## Calculated outward shift of the neighbours and maximum shift of a host atom of aluminium vacancies in crystals that contain oxygen

All entries in the table below, the outward shift of the neighbours and maximum shift of a host atom of 6 aluminium vacancies in crystals that contain oxygen, are results of calculations with SevenNet-0+D3(BJ) performed in SevenNet 0.13.0.

```
crystal	crystal structure	defect	mean outward shift of neighbours (Å)	max. shift of a host atom (Å)
Al3NO3	R-3m	Al vacancy (next to 1 N and 3 O), cell of 27 atoms	0.12	0.136
La2CrAlO6	R-3	Al vacancy, cell of 39 atoms	0.15	0.174
CdAl2O4	spinel	Al vacancy, cell of 27 atoms	0.26	0.379
AlGaO3	R32	Al vacancy, cell of 39 atoms	0.16	0.198
AlGaCu2O4	C2/m	Al vacancy, +2.4% biaxial strain in the (10-10) plane, cell of 31 atoms	0.16	0.172
AlInO3	P6_3/mmc	Al vacancy, cell of 29 atoms	0.21	0.296
```

The maximum shift of a host atom spans a range from 0.136 Å for the Al vacancy in Al3NO3 to 0.379 Å for the Al vacancy in CdAl2O4. On the whole, the maximum shift of a host atom is larger in crystals whose outward shift of the neighbours is larger, although not in every case. Compare the Al vacancy in AlGaCu2O4 with the Al vacancy in La2CrAlO6. Although the Al vacancy in AlGaCu2O4 has the larger outward shift of the neighbours (0.16 Å versus 0.15 Å), its maximum shift of a host atom of 0.172 Å is smaller than that of the Al vacancy in La2CrAlO6, which is 0.174 Å.